For 15 point defects in crystals that contain titanium, the change in volume per atom, density of states near the Fermi level and distance to the site's neighbours were calculated with PBEsol, using VASP 6.6.1. The results are collected in the following table.

| crystal | crystal structure | defect | change in volume (%) | DOS within 0.4 eV of the Fermi level (states/eV per atom) | mean distance to neighbours (Å) |
|---|---|---|---|---|---|
| Hf2TiN3 | I4/mmm | Zr-doped, cell of 30 atoms | 0.3 | 0.355 | 2.24 |
| TiAg | P4/nmm | 6.25% Hf | 0.9 | 0.556 | 2.89 |
| ZrTiCN | R3m | 25% B | 2.2 | 0.286 | 2.25 |
| TiIrO4 | P-42_1m | In-doped, cell of 24 atoms | 2.8 | 0.384 | 2.12 |
| HfTi3Si4 | Pm | 16.7% Nb | 0.4 | 0.394 | 2.64 |
| Ti | fcc | Ta-doped, cell of 27 atoms | 0.3 | 1.622 | 2.88 |
| ZrTiPd2Si4 | Pm | 12.5% Ge | 1.5 | 0.445 | 2.69 |
| Ti3GeC2 | P6_3/mmc | 16.7% Sn | 1.4 | 0.307 | 2.95 |
| TiTa3Al2C2 | P3m1 | B-doped, cell of 32 atoms | 0.6 | 0.326 | 2.19 |
| Ti5Si3C | P6_3/mcm | Zr-doped, cell of 36 atoms | 1.5 | 0.569 | 2.66 |
| TiAlCo4 | F-43m | In-doped, cell of 24 atoms | 2.2 | 1.272 | 2.79 |
| TiTaAl12Mo2 | I4/mmm | Ge-doped, cell of 32 atoms | 0.3 | 0.381 | 2.76 |
| TiTa2Co9 | P3m1 | 11.1% Ru | 2.3 | 1.297 | 2.38 |
| TiTaMo2 | Heusler | Hf-doped, cell of 32 atoms | 0.9 | 1.076 | 2.78 |
| TiTaSi4 | P2_1/m | 12.5% Bi | 11.8 | 0.473 | 2.88 |

The change in volume per atom and the density of states near the Fermi level did not show any clear connection here.